I ran SevenNet-0 calculations in SevenNet for 15 point defects in crystals that contain gallium, and the table gives the resulting change in volume per atom, substitution energy and distance to the site's neighbours.

| crystal | crystal structure | defect | change in volume (%) | substitution energy (eV) | mean distance to neighbours (Å) |
|---|---|---|---|---|---|
| SrLaGaO4 | I4mm | Pb-doped, cell of 35 atoms | 5.800 | 3.99 | 2.23 |
| InGaZnO4 | R3m | Pb-doped, cell of 28 atoms | 4.805 | 3.62 | 2.20 |
| GaAlN2 | R3m | P-doped, cell of 28 atoms | 5.334 | 3.47 | 2.27 |
| Sc3GaN4 | Pmm2 | Cd-doped, cell of 32 atoms | 2.038 | 1.62 | 2.32 |
| GaAlAs2 | P-4m2 | Si-doped, +2% biaxial strain in the (001) plane, cell of 32 atoms | -0.227 | 1.05 | 2.45 |
| Ga3Pt2 | P-3m1 | Au-doped, cell of 30 atoms | 1.051 | 1.00 | 2.89 |
| Al6GaSbP6 | R3m | Hg-doped, cell of 42 atoms | 0.442 | 0.88 | 2.69 |
| LiGaTe2 | I-42d | Ge-doped, cell of 40 atoms | 0.189 | 0.79 | 2.69 |
| SrGaSiH | P3m1 | Sn-doped, cell of 36 atoms | 1.692 | 0.64 | 2.08 |
| Ga3InAs4 | P-43m | Sn-doped, cell of 32 atoms | 1.612 | 0.62 | 2.68 |
| Al3Ga | Cmmm | Hg-doped, cell of 32 atoms | 1.605 | 0.37 | 2.97 |
| GaSb | zinc blende | Be-doped, cell of 32 atoms | -1.668 | 0.35 | 2.53 |
| AlGa8Ni6 | R-3 | Zn-doped, cell of 30 atoms | -0.140 | 0.27 | 2.49 |
| AlGa2Sb3 | I-4m2 | Zn-doped, −1% biaxial strain in the (001) plane, cell of 30 atoms | -0.188 | 0.00 | 2.66 |
| AlGa3Sb4 | Amm2 | As-doped, cell of 32 atoms | -1.349 | -0.31 | 2.55 |

On the whole, the change in volume per atom follows the substitution energy: where the substitution energy is higher, the change in volume per atom is usually larger too. One departure from the trend: Si-doped GaAlAs2 has a higher substitution energy than Hg-doped Al3Ga (1.05 eV versus 0.37 eV), while its change in volume per atom is smaller (-0.227 % versus 1.605 %). These are neutral defects. Their energies correspond to atoms being exchanged with the pure elements.